Results for crystals with the spinel structure: elastic constant C12, lattice parameter a and formation energy

The table lists elastic constant C12, lattice parameter a and formation energy for 10 crystals with the spinel structure, calculated with SevenNet-l3i5 in SevenNet. Unlike the other columns, the mean atomic mass comes from the formula and was not calculated.

```json
[
  {"crystal": "Mn2CdS4", "C12 (GPa)": 62, "a (Å)": 10.443, "mean atomic mass (u)": 50.08, "formation energy (eV/atom)": -0.57},
  {"crystal": "Al2CuSe4", "C12 (GPa)": 62, "a (Å)": 10.548, "mean atomic mass (u)": 61.91, "formation energy (eV/atom)": -0.65},
  {"crystal": "Cr2CdS4", "C12 (GPa)": 65, "a (Å)": 10.326, "mean atomic mass (u)": 49.23, "formation energy (eV/atom)": -0.72},
  {"crystal": "Cu2SnO4", "C12 (GPa)": 173, "a (Å)": 8.702, "mean atomic mass (u)": 44.26, "formation energy (eV/atom)": -0.83},
  {"crystal": "MgAl2Se4", "C12 (GPa)": 57, "a (Å)": 10.836, "mean atomic mass (u)": 56.31, "formation energy (eV/atom)": -0.95},
  {"crystal": "Ti2FeS4", "C12 (GPa)": 91, "a (Å)": 10.007, "mean atomic mass (u)": 39.97, "formation energy (eV/atom)": -1.06},
  {"crystal": "ZnIn2O4", "C12 (GPa)": 111, "a (Å)": 9.061, "mean atomic mass (u)": 51.29, "formation energy (eV/atom)": -1.52},
  {"crystal": "ZnGa2O4", "C12 (GPa)": 140, "a (Å)": 8.459, "mean atomic mass (u)": 38.40, "formation energy (eV/atom)": -1.78},
  {"crystal": "MgGa2O4", "C12 (GPa)": 133, "a (Å)": 8.455, "mean atomic mass (u)": 32.54, "formation energy (eV/atom)": -2.13},
  {"crystal": "ZnAl2O4", "C12 (GPa)": 152, "a (Å)": 8.177, "mean atomic mass (u)": 26.19, "formation energy (eV/atom)": -2.63}
]
```

The elastic constant C12 ranges from 57 GPa for MgAl2Se4 up to 173 GPa for Cu2SnO4. The elastic constant C12 and the lattice parameter a tend to move in opposite directions: a higher elastic constant C12 usually comes with a smaller lattice parameter a. The tendency does not hold for Cu2SnO4 and MgGa2O4. The elastic constant C12 of Cu2SnO4 is higher, at 173 GPa against 133 GPa, but its lattice parameter a is larger: 8.702 Å against 8.455 Å. The elastic constant C12 drops steadily along ZnAl2O4 152 GPa, ZnGa2O4 140 GPa, ZnIn2O4 111 GPa, where a single element is replaced by the next one down its group.